Calculated values: volume per atom, band gap and effective electron mass of crystals of space group P3m1

Below, 9 crystals of space group P3m1 with their volume per atom, band gap and effective electron mass, each value calculated at the MS2 level in VASP 6.6.1.

```
crystal    volume per atom (Å³)  band gap (eV)  electron mass (mₑ)
Lu2YSc3O9                  12.0           3.76               1.382
Si3SnO8                    19.3           3.47               0.806
SiSn3O8                    25.4           2.21               0.371
Ca2AsCl                    30.2           2.03               0.357
ScAlP2                     23.4           1.94               0.818
GaAlP2                     20.3           1.87               0.292
AlInP2                     22.9           1.80               0.373
AlBP2                      15.8           0.90               0.301
MgGeN2                     12.0           0.33               0.119
```

Of all entries, Lu2YSc3O9 has the largest effective electron mass, at 1.382 mₑ. MgGeN2 has the smallest, at 0.119 mₑ. Band gap tends to follow effective electron mass: the entries with a larger effective electron mass mostly show a larger band gap.

The tendency breaks for ScAlP2 and SiSn3O8. Although the effective electron mass of ScAlP2 (0.818 mₑ) is larger than that of SiSn3O8 (0.371 mₑ), the band gap of ScAlP2 (1.94 eV) is smaller than that of SiSn3O8 (2.21 eV). AlInP2 and Ca2AsCl are another exception: AlInP2 has the larger effective electron mass (0.373 mₑ against 0.357 mₑ), yet its band gap is smaller (1.80 eV against 2.03 eV). For the 3 entries that contain oxygen, the average effective electron mass comes to 0.853 mₑ, and for the remainder to 0.377 mₑ.